This table holds calculated values for 13 films with (11-20) faces that contain silicon. It gives their surface energy, work function and mean nearest-neighbour distance. PBEsol in the unnamed code was used.

| crystal | crystal structure | film | surface energy (J/m²) | work function (eV) | mean nearest-neighbour distance (Å) |
|---|---|---|---|---|---|
| Co2NiSi6(11-20) | P-3m1 | 7.5 Å | 1.857 | 5.06 | 2.2871 |
| SiC2(11-20) | P3m1 | 4.4 Å | 2.113 | 4.95 | 1.6382 |
| CoNiSi4(11-20) | R-3m | 5.7 Å | 1.858 | 4.94 | 2.2882 |
| SiGe2C(11-20) | P3m1 | 5.2 Å | 0.707 | 4.78 | 2.0711 |
| WSiC2(11-20) | R3m | 7.7 Å | 2.184 | 4.69 | 1.8867 |
| W2SiGe(11-20) | P-6m2 | 4.7 Å | 2.179 | 4.59 | 2.4670 |
| Si3Ge3Sn2C2(11-20) | R3m | 3.7 Å | 0.533 | 4.51 | 2.1002 |
| MoSi2(11-20) | P6_222 | 8.4 Å | 2.378 | 4.41 | 2.5110 |
| SiC(11-20) | R-3m | 4.6 Å | 2.466 | 4.40 | 1.6400 |
| NbSi2(11-20) | P6_422 | 8.7 Å | 2.272 | 4.20 | 2.5443 |
| YAl2Si2(11-20) | P-3m1 | 8.4 Å | 1.251 | 4.03 | 2.5627 |
| LaAlSi2(11-20) | P-3m1 | 4.2 Å | 1.127 | 3.89 | 2.5915 |
| BaSi2(11-20) | P6/mmm | 8.2 Å | 0.535 | 3.19 | 2.7172 |

The largest value of the work function is 5.06 eV, for Co2NiSi6(11-20). The smallest is 3.19 eV, for BaSi2(11-20). The work function and the mean nearest-neighbour distance tend to move in opposite directions. A larger work function mostly goes with a smaller mean nearest-neighbour distance. Compare CoNiSi4(11-20) and SiC(11-20). CoNiSi4(11-20) has a larger work function, 4.94 eV against 4.40 eV. Yet its mean nearest-neighbour distance is larger, 2.2882 Å against 1.6400 Å. For SiC2(11-20), the work function is 4.95 eV and the mean nearest-neighbour distance is 1.6382 Å. For CoNiSi4(11-20), they are 4.94 eV and 2.2882 Å. So the work function matches closely, but the mean nearest-neighbour distance clearly differs.